## Data for sheets that contain sulfur: mean nearest-neighbour distance, effective hole mass and layer spacing

Values of mean nearest-neighbour distance, effective hole mass and layer spacing are given for 9 sheets that contain sulfur. They were obtained from rev-vdW-DF2 calculations run in VASP.

| crystal | form | mean nearest-neighbour distance (Å) | hole mass (mₑ) | layer spacing (Å) |
|---|---|---|---|---|
| Sn2SeS | 3 layers | 2.684 | 0.31 | 5.7286 |
| PbSnS2 | 3 layers | 2.674 | 0.39 | 5.7801 |
| HfSn2SeS5 | 2 layers | 2.574 | 0.38 | 5.9591 |
| SnSeS | 2 layers | 2.653 | 0.40 | 5.9851 |
| Zr2Se3S | 2 layers | 2.627 | 0.19 | 6.0890 |
| Hf2Se3S | 3 layers | 2.606 | 0.19 | 6.1180 |
| Ga2SeS | 3 layers | 2.416 | 3.07 | 7.9120 |
| In6Se5S | 2 layers | 2.639 | 3.06 | 8.3474 |
| Ge5Sn3Se5S3 | 2 layers | 2.570 | 0.27 | 11.1283 |

Of the crystals listed, Ge5Sn3Se5S3 has the largest layer spacing (11.1283 Å) and Sn2SeS the smallest (5.7286 Å). A larger mean nearest-neighbour distance mostly goes with a smaller layer spacing in these crystals. A deviation: In6Se5S has mean nearest-neighbour distance 2.639 Å and layer spacing 8.3474 Å, while HfSn2SeS5 has mean nearest-neighbour distance 2.574 Å and layer spacing 5.9591 Å. Although the mean nearest-neighbour distance of In6Se5S is larger, its layer spacing is larger. Similar mean nearest-neighbour distance does not imply similar layer spacing: HfSn2SeS5 and Ge5Sn3Se5S3 have values of mean nearest-neighbour distance of 2.574 Å and 2.570 Å, yet values of layer spacing of 5.9591 Å and 11.1283 Å.